**Computed density and mean nearest-neighbour distance: crystals that contain magnesium**

The table lists density and mean nearest-neighbour distance for 10 crystals that contain magnesium, calculated with PET-OMAD-S in UPET. The mean atomic mass follows directly from the composition and was not calculated.

<table>
<tr><th>crystal</th><th>density (g/cm³)</th><th>mean atomic mass (u)</th><th>mean nearest-neighbour distance (Å)</th></tr>
<tr><td>MgGeN2 (P2_1/c)</td><td>4.177</td><td>31.2</td><td>1.9076</td></tr>
<tr><td>MgHg2SeS2 (P3m1)</td><td>6.168</td><td>94.8</td><td>2.5124</td></tr>
<tr><td>Mg2Ag2SbAs (P-4m2)</td><td>6.012</td><td>76.8</td><td>2.7329</td></tr>
<tr><td>Mg2ZnO3 (Immm)</td><td>4.723</td><td>27.0</td><td>2.1068</td></tr>
<tr><td>LiMg (P4/mmm)</td><td>1.310</td><td>15.6</td><td>2.9519</td></tr>
<tr><td>MgTaVO6 (Cm)</td><td>5.583</td><td>39.1</td><td>1.8156</td></tr>
<tr><td>Mg7SiN6 (Ibam)</td><td>2.946</td><td>20.2</td><td>1.9790</td></tr>
<tr><td>K4Mg4Sb3P (I4mm)</td><td>3.037</td><td>54.2</td><td>3.0011</td></tr>
<tr><td>MgAg2 (C2/c)</td><td>7.739</td><td>80.0</td><td>2.8360</td></tr>
<tr><td>MgCo6P4 (P-6m2)</td><td>6.882</td><td>45.6</td><td>2.2516</td></tr>
</table>

- The density and the mean atomic mass tend to rise together: a higher density mostly comes with a higher mean atomic mass.
- Mg2ZnO3 does not fit this trend. Its density is higher than that of K4Mg4Sb3P (4.723 g/cm³ against 3.037 g/cm³), yet its mean atomic mass is lower (27.0 u against 54.2 u).
- Density is mean atomic mass over volume per atom. For K4Mg4Sb3P the mass is larger, but the volume, 29.6 Å³ against 9.5 Å³ for Mg2ZnO3, is larger still. So K4Mg4Sb3P is less dense.
- MgAg2 has the highest density in the table, 7.739 g/cm³, and LiMg the lowest, 1.310 g/cm³.